For 6 crystals of space group I-4 that contain sulfur, the formation energy, mean nearest-neighbour distance and lattice parameter c given below were computed with SIESTA 5.4.2 at the PBE level. Calculations of this sort leave open whether all the crystals can be produced, as some of them have not been realised beyond theory.

| crystal | formation energy (eV/atom) | mean nearest-neighbour distance (Å) | c (Å) |
|---|---|---|---|
| AlGaHg2S4 | -0.464 | 2.4496 | 9.3854 |
| AlGaAg2S4 | -0.662 | 2.3707 | 10.5474 |
| AlGaAu2S4 | -0.471 | 2.3670 | 10.7721 |
| MgZnGaCuS4 | -0.861 | 2.3596 | 10.9316 |
| Cu2ZnSnS4 | -0.512 | 2.3478 | 10.9831 |
| AlGaCu2S4 | -0.710 | 2.3104 | 10.6616 |

- The data indicate an inverse tendency: where the lattice parameter c is larger, the mean nearest-neighbour distance is mostly smaller.
- One departure from the trend concerns MgZnGaCuS4 and AlGaCu2S4: the lattice parameter c of MgZnGaCuS4 is larger (10.9316 Å versus 10.6616 Å), yet its mean nearest-neighbour distance (2.3596 Å) is larger than that of AlGaCu2S4 (2.3104 Å).
- Among the crystals considered, Cu2ZnSnS4 has the largest lattice parameter c (10.9831 Å), while AlGaHg2S4 has the smallest (9.3854 Å).